# Crystals of space group P3m1 that contain carbon, with c-axis Drude plasma energy, elastic constant C13 and elastic constant C33

Given below are c-axis Drude plasma energy, elastic constant C13 and elastic constant C33 of 9 crystals of space group P3m1 that contain carbon, as calculated with PBEsol using the unnamed plane-wave code.

| crystal | c-axis Drude plasma energy (eV) | C13 (GPa) | C33 (GPa) |
|---|---|---|---|
| AlWMoC | 2.8 | 138.3 | 424.09 |
| AlWC2 | 3.7 | 143.4 | 275.28 |
| Ta2Nb2CN | 5.3 | 166.8 | 458.46 |
| Ta3WC2 | 4.9 | 171.3 | 531.22 |
| HfTiWC3 | 4.2 | 183.1 | 535.42 |
| Zr2NbCN2 | 6.3 | 186.8 | 465.37 |
| Hf2NbCN2 | 5.9 | 187.3 | 475.48 |
| Ti2NbCN2 | 6.3 | 191.3 | 515.17 |
| WMoC | 7.7 | 232.5 | 528.11 |

The highest c-axis Drude plasma energy is found for WMoC (7.7 eV), the lowest for AlWMoC (2.8 eV). Where the elastic constant C13 is higher, the c-axis Drude plasma energy is usually higher as well. The trend is not followed by HfTiWC3 and Ta2Nb2CN. The elastic constant C13 of HfTiWC3 is higher (183.1 GPa, against 166.8 GPa for Ta2Nb2CN), while the c-axis Drude plasma energy of HfTiWC3, at 4.2 eV, is lower than the 5.3 eV of Ta2Nb2CN. A mean c-axis Drude plasma energy of 6.0 eV is found for the 4 crystals that contain niobium, against 4.7 eV for the rest.